# Table of Poisson's ratio and minimum optical phonon frequency for crystals that contain silicon

Listed are 10 crystals that contain silicon. For each, Poisson's ratio and minimum optical phonon frequency were calculated with PET-OMAD-S, using UPET.

```
crystal,structure,Poisson's ratio,min. optical phonon at Γ (cm⁻¹)
NbSi3C4,P3m1,0.3575,42
Si2Ge2PbC,Cm,0.3520,47
Pt2SiGe,Pmn2_1,0.3476,31
CaPd2Si2,I4/mmm,0.3290,119
Ti3Mo3Si5,Cm,0.3178,67
ZrNiRuSi2,I-4m2,0.2949,141
CaMgSi2O6,R-3,0.2374,174
Si5GeSnC5,R3,0.2209,140
W2Si3Ge,Amm2,0.1918,145
WMo3Si8,Immm,0.1882,179
```

The largest value of minimum optical phonon frequency belongs to WMo3Si8 (179 cm⁻¹), the smallest to Pt2SiGe (31 cm⁻¹). Crystals with a higher Poisson's ratio tend to have a lower minimum optical phonon frequency. NbSi3C4 and Pt2SiGe do not follow this tendency. The Poisson's ratio of NbSi3C4 is higher (0.3575 vs. 0.3476), yet its minimum optical phonon frequency is higher than that of Pt2SiGe (42 cm⁻¹ vs. 31 cm⁻¹).